Calculations with PET-OMAD-S in UPET provided the volume per atom and bulk modulus of 18 crystals that contain tantalum, which are summarized in the table below. Only the mean atomic mass is not a calculated quantity here. It is fixed by the formula.

| crystal | volume per atom (Å³) | mean atomic mass (u) | bulk modulus (GPa) |
|---|---|---|---|
| HfTaV2N4 (P3m1) | 9.636 | 64.7 | 294.09 |
| HfTa2V2C5 (Immm) | 10.350 | 70.2 | 279.99 |
| Ta2MoN3 (P-6m2) | 10.387 | 83.3 | 325.74 |
| Sc2TaNbN4 (P3m1) | 10.623 | 52.5 | 251.88 |
| TaN (I4_1md) | 10.659 | 97.5 | 310.23 |
| TaNb4CN4 (Amm2) | 10.777 | 62.1 | 294.41 |
| Ba2TaGaO6 (P4/mmm) | 13.157 | 62.1 | 152.80 |
| Ti2TaNbSi8 (Amm2) | 14.232 | 49.5 | 146.03 |
| TaCu (P4/mmm) | 14.498 | 122.2 | 176.66 |
| Ti3Ta3Cu2Ru4 (P-3m1) | 14.685 | 101.5 | 204.33 |
| Zr2TiTaSi8 (Amm2) | 15.249 | 53.0 | 137.72 |
| TaNb2P3 (Fdd2) | 15.528 | 76.6 | 185.03 |
| Ta2Nb2AsP3 (C2) | 15.930 | 89.4 | 183.18 |
| TiTaAl2 (P4/mmm) | 15.952 | 70.7 | 128.19 |
| Ta3Nb3Ge2 (R32) | 16.691 | 120.9 | 170.28 |
| ZrTi2Ta2Si5 (R3m) | 16.742 | 68.9 | 131.05 |
| Ta5Sb2As2 (C2/m) | 19.129 | 144.2 | 118.64 |
| TaNbCu6S8 (P-42m) | 20.000 | 57.0 | 42.40 |

- There is a general tendency for the volume per atom to be smaller in crystals whose bulk modulus is higher.
- Not every pair follows the rule. For TaNb2P3 the bulk modulus is 185.03 GPa and for Ba2TaGaO6 it is 152.80 GPa, yet the volume per atom of TaNb2P3 (15.528 Å³) is larger than that of Ba2TaGaO6 (13.157 Å³).
- Among these crystals, Ta2MoN3 has the highest bulk modulus (325.74 GPa), while TaNbCu6S8 has the lowest (42.40 GPa).